Listed below are 6 crystals of space group R3m with their elastic constant C44, minimum optical phonon frequency and shear modulus. All values were computed with MACE-MPA-0 using MACE 0.3.16.

```
crystal     C44 (GPa)  min. optical phonon at Γ (cm⁻¹)  shear modulus (GPa)
TaNb2AlCo8         65                             41.7                70.46
HfAlWC             62                            110.6                76.27
TiCrC              42                            200.3                54.58
ScZn3InO6          42                             53.6                46.24
GaInAsN            22                             66.2                28.93
TiTaNb2C3           6                             83.6                43.79
```

The table shows a broad positive relation between elastic constant C44 and shear modulus: a higher elastic constant C44 usually accompanies a higher shear modulus. Counter to this, TaNb2AlCo8 combines a higher elastic constant C44 than HfAlWC (65 GPa against 62 GPa) with a lower shear modulus (70.46 GPa against 76.27 GPa). Extremes of elastic constant C44: maximum 65 GPa (TaNb2AlCo8), minimum 6 GPa (TiTaNb2C3). Such calculations leave open whether all of these crystals can be made. A part of them exists only on paper.